Single layers, with calculated minimum direct gap and effective electron mass

The table lists minimum direct gap and effective electron mass for 8 single layers. All values were calculated with GLLB-SC in GPAW 26.7.0. Geometries were not relaxed here. They were taken from a relaxation with r2SCAN.

\begin{tabular}{lrr}
\hline
crystal & minimum direct gap (eV) & electron mass (mₑ) \\
\hline
SnO & 4.5 & 0.52 \\
CdBr2 & 5.5 & 0.44 \\
VReSe4 & 1.5 & 0.57 \\
In2BrCl & 4.2 & 0.37 \\
CdF2 & 7.3 & 0.65 \\
HgBr2 & 3.9 & 0.64 \\
Mg2Br3Cl & 6.7 & 0.40 \\
HgI2 & 3.2 & 0.50 \\
\hline
\end{tabular}

No clear trend connects minimum direct gap with effective electron mass for these crystals. The minimum direct gap of CdF2 is 7.3 eV, the largest here. The minimum direct gap of VReSe4 is 1.5 eV, the smallest here.